**Computed density of states near the Fermi level, change in volume per atom, substitution energy and distance to the site's neighbours across indium-doped crystals**

We report the density of states near the Fermi level, change in volume per atom, substitution energy and distance to the site's neighbours of 17 indium-doped crystals. The values were obtained from PBE calculations in VASP.

\begin{tabular}{lrrrrrr}
\hline
crystal & crystal structure & defect & DOS within 0.4 eV of the Fermi level (states/eV per atom) & change in volume (\%) & substitution energy (eV) & mean distance to neighbours (Å) \\
\hline
AlGa & Aem2 & In-doped, cell of 32 atoms & 0.22 & 1.4 & 0.3 & 2.864 \\
LiZnFe2As2 & P4mm & In-doped, cell of 24 atoms & 0.63 & 2.7 & 1.7 & 2.772 \\
Au4SnBi & R3 & In-doped, cell of 24 atoms & 0.35 & -1.1 & -0.2 & 3.338 \\
Hf2Al3Cu & R-3m & In-doped, cell of 24 atoms & 0.68 & 1.6 & 1.0 & 2.699 \\
Al5W & P6\_322 & In-doped, cell of 36 atoms & 0.19 & 1.4 & 1.3 & 2.858 \\
GaNi & CsCl type & In-doped, cell of 32 atoms & 0.47 & 1.8 & 0.8 & 2.638 \\
Mg3ZnN & Pm-3m & In-doped, cell of 35 atoms & 0.32 & 1.1 & -0.1 & 3.073 \\
HfZn2 & cubic Laves & In-doped, cell of 24 atoms & 0.88 & 2.1 & 0.4 & 2.707 \\
Ta & bcc & In-doped, cell of 32 atoms & 1.21 & 0.5 & 0.5 & 2.945 \\
La2Mg17 & P6\_3/mmc & In-doped, cell of 38 atoms & 0.45 & -0.2 & -0.5 & 3.249 \\
NaAg2 & cubic Laves & In-doped, cell of 24 atoms & 0.31 & -0.6 & 0.4 & 3.341 \\
LiMg2Pt & R-3m & In-doped, +2\% biaxial strain in the (111) plane, cell of 32 atoms & 0.35 & 0.9 & 0.6 & 2.900 \\
VO2 & P4\_2/mnm & In-doped, cell of 24 atoms & 0.44 & 3.7 & 3.0 & 2.150 \\
Mg2Pb & antifluorite & In-doped, cell of 24 atoms & 0.22 & 1.8 & 0.6 & 3.084 \\
SrZnPdSi2 & I-4m2 & In-doped, cell of 25 atoms & 0.31 & 1.9 & 0.5 & 2.670 \\
PdPt3Si2 & C222 & In-doped, cell of 24 atoms & 0.38 & 2.4 & 2.5 & 2.788 \\
LiCuPd2 & Heusler & In-doped, cell of 32 atoms & 0.35 & 1.2 & -0.7 & 2.704 \\
\hline
\end{tabular}

A larger distance to the site's neighbours generally goes with a smaller change in volume per atom, although not in every case. A departure from this pattern appears for In-doped LiZnFe2As2 and In-doped GaNi. The distance to the site's neighbours is larger for In-doped LiZnFe2As2 (2.772 Å) than for In-doped GaNi (2.638 Å), yet the change in volume per atom is larger for In-doped LiZnFe2As2 (2.7 %) than for In-doped GaNi (1.8 %). Of all crystals listed, In-doped VO2 has the largest change in volume per atom (3.7 %), while In-doped Au4SnBi has the smallest change in volume per atom (-1.1 %). Each defect is neutral. The reported energies correspond to exchange of atoms with the pure elements.